This table holds calculated values, not measured ones: the density, band gap, effective electron mass and effective hole mass of 8 crystals that contain caesium, obtained with PBE+D3(BJ) in VASP.

| crystal | density (g/cm³) | band gap (eV) | electron mass (mₑ) | hole mass (mₑ) |
|---|---|---|---|---|
| CsPbICl2 (P4/mmm) | 4.389 | 1.50 | 0.18 | 0.168 |
| Cs2SnPbBr3Cl3 (Pm) | 4.256 | 1.24 | 0.20 | 0.183 |
| Cs2CaH2Cl2 (P4/mmm) | 2.946 | 3.73 | 1.10 | 3.317 |
| CsMgBr3 (P6_3/mmc) | 4.063 | 4.19 | 0.31 | 1.330 |
| CsCaBr3 (P6_3/mmc) | 3.703 | 4.21 | 0.68 | 1.486 |
| CsPbI2Cl (P4/mmm) | 4.633 | 1.39 | 0.17 | 0.146 |
| CsPbI3 (cubic perovskite) | 4.790 | 1.34 | 0.16 | 0.130 |
| CsI (rock salt) | 3.768 | 3.98 | 0.35 | 1.213 |

The highest density in the table belongs to CsPbI3, at 4.790 g/cm³, and the lowest to Cs2CaH2Cl2, at 2.946 g/cm³. Ordering the table by effective electron mass from top to bottom orders it by density from bottom to top. Of the crystals in the table, 4 contain lead. Their mean density is 4.517 g/cm³, while the others average 3.620 g/cm³.